## Poisson's ratio and volume per atom computed for crystals of space group P1

The following table reports the Poisson's ratio and volume per atom of 8 crystals of space group P1. All values were computed at the PET-OMat-S level with UPET.

| crystal | Poisson's ratio | volume per atom (Å³) |
|---|---|---|
| Mg4ZrSi2SnN8 | 0.2693 | 12.6 |
| Zn3Cd2HgS6 | 0.3270 | 23.1 |
| Y2Al3GaN6 | 0.2961 | 12.8 |
| ZrHfNbNiSi4 | 0.3219 | 15.7 |
| HfTiV2O8 | 0.2805 | 11.1 |
| Cd2GeSnAs4 | 0.3181 | 28.3 |
| YSc2GaN4 | 0.2170 | 12.3 |
| Al4Co2CuPt | 0.2984 | 13.1 |

Among the crystals considered, Zn3Cd2HgS6 has the highest Poisson's ratio (0.3270) and YSc2GaN4 the lowest (0.2170). In general, a higher Poisson's ratio is accompanied by a larger volume per atom.

An exception is Zn3Cd2HgS6: its Poisson's ratio (0.3270) is higher than that of Cd2GeSnAs4 (0.3181), yet its volume per atom (23.1 Å³) is smaller than that of Cd2GeSnAs4 (28.3 Å³). A similar Poisson's ratio does not imply a similar volume per atom, as ZrHfNbNiSi4 (0.3219, 15.7 Å³) and Cd2GeSnAs4 (0.3181, 28.3 Å³) show.